This table covers 13 point defects in crystals that contain indium. For each crystal it gives the outward shift of the neighbours and maximum shift of a host atom. The values come from calculations with PET-OMat-S in UPET 0.3.1.

\begin{tabular}{lrrrr}
\hline
crystal & crystal structure & defect & mean outward shift of neighbours (Å) & max. shift of a host atom (Å) \\
\hline
Al2GaInSb4 & P3m1 & In vacancy, cell of 31 atoms & -0.39 & 0.43 \\
AlInIr6 & P4/mmm & In vacancy, cell of 31 atoms & -0.13 & 0.17 \\
In2Ru & Fddd & In vacancy, cell of 23 atoms & -0.07 & 0.77 \\
InAgSe2 & I-42d & Ag-on-In antisite, cell of 32 atoms & -0.02 & 0.11 \\
GaIn6Sb7 & R3m & In-on-Sb antisite (site 2 of 7), cell of 42 atoms & -0.01 & 0.08 \\
Al3In3As5P & P3m1 & As-on-In antisite (site 3 of 3), cell of 36 atoms & 0.00 & 0.08 \\
Sc5InN6 & P2/m & N vacancy (site 1 of 4), cell of 23 atoms & 0.02 & 0.17 \\
InNi2SbO6 & R3 & Sb-on-In antisite, cell of 40 atoms & 0.04 & 0.05 \\
In4Sb2AsP & P-42m & In-on-As antisite, cell of 32 atoms & 0.12 & 0.22 \\
YSc6InN8 & Cmmm & Sc vacancy (site 2 of 2), cell of 31 atoms & 0.14 & 0.14 \\
AlInP2 & P-4m2 & In-on-Al antisite, cell of 32 atoms & 0.15 & 0.15 \\
Al2GaInP4 & P3m1 & In-on-P antisite (next to 3 Ga and 1 In), cell of 32 atoms & 0.19 & 0.22 \\
AlIn2N3 & P3m1 & Al vacancy (site 2 of 2), cell of 35 atoms & 0.55 & 0.67 \\
\hline
\end{tabular}

The Al vacancy in AlIn2N3 has the largest outward shift of the neighbours, with 0.55 Å. The In vacancy in Al2GaInSb4 has the smallest, with -0.39 Å. In this table the outward shift of the neighbours and the maximum shift of a host atom show no clear relation. Averaged over the 3 crystals that contain nitrogen, the outward shift of the neighbours is 0.24 Å. Averaged over the others, it is -0.01 Å.